LDA calculations in SIESTA gave the volume per atom and maximum zone-centre phonon frequency without LO shift listed here for 6 crystals with the zinc-blende structure. The mean atomic mass is not a calculated result but follows from the formula. Measured volumes are usually slightly larger than those from LDA, so its densities are slightly too high.

| crystal | mean atomic mass (u) | volume per atom (Å³) | max. phonon at Γ, no LO shift (cm⁻¹) |
|---|---|---|---|
| FeN | 35 | 9.0 | 666 |
| ZnO | 41 | 11.5 | 426 |
| RuN | 58 | 11.3 | 598 |
| SnC | 65 | 15.9 | 568 |
| HfC | 95 | 15.2 | 585 |
| GeSn | 96 | 28.3 | 238 |

The maximum zone-centre phonon frequency without LO shift ranges from 238 cm⁻¹ for GeSn to 666 cm⁻¹ for FeN. Broadly, volume per atom and maximum zone-centre phonon frequency without LO shift run opposite, so a larger volume per atom usually means a lower maximum zone-centre phonon frequency without LO shift.

SnC goes against this: its volume per atom is larger than that of ZnO (15.9 Å³ against 11.5 Å³), yet its maximum zone-centre phonon frequency without LO shift is higher (568 cm⁻¹ against 426 cm⁻¹). ZnO and RuN almost match in volume per atom (11.5 Å³ against 11.3 Å³). Their maximum zone-centre phonon frequencies without LO shift, 426 cm⁻¹ and 598 cm⁻¹, do not.